Crystals that contain tellurium: minimum optical phonon frequency, shear modulus and bulk modulus

The table below lists the minimum optical phonon frequency, shear modulus and bulk modulus of 9 crystals that contain tellurium, all calculated with PBEsol in VASP.

```
crystal           min. optical phonon at Γ (cm⁻¹)  shear modulus (GPa)  bulk modulus (GPa)
GaAgTe2 (I-42d)                                32                18.12                  49
MgPbTeSe (Pmm2)                                47                21.89                  35
HgGeTeS (P4/mmm)                             -191                26.97                  65
MgTeO4 (Cmcm)                                  88                32.58                  56
ZnInAgTe3 (Cm)                                 29                16.82                  48
Mg2TeSe (R3m)                                  44                13.17                  41
MnFeTe2 (P-3m1)                               136                45.28                  78
CdPb3Te4 (R-3m)                                40                19.28                  48
Mg2SnTe3 (Immm)                                55                27.06                  49
```

Among the crystals listed, MnFeTe2 has the highest shear modulus, at 45.28 GPa, while Mg2TeSe has the lowest, at 13.17 GPa. There is a general tendency for the bulk modulus to increase along with the shear modulus, with some departures from it. One departure concerns MgPbTeSe and ZnInAgTe3. The shear modulus is 21.89 GPa for MgPbTeSe and 16.82 GPa for ZnInAgTe3, while the bulk modulus is 35 GPa and 48 GPa respectively, so the bulk modulus of MgPbTeSe is lower despite the higher shear modulus. In the table of phonon frequencies, negative values denote imaginary frequencies. Where these appear, the structure is not stable in the form given.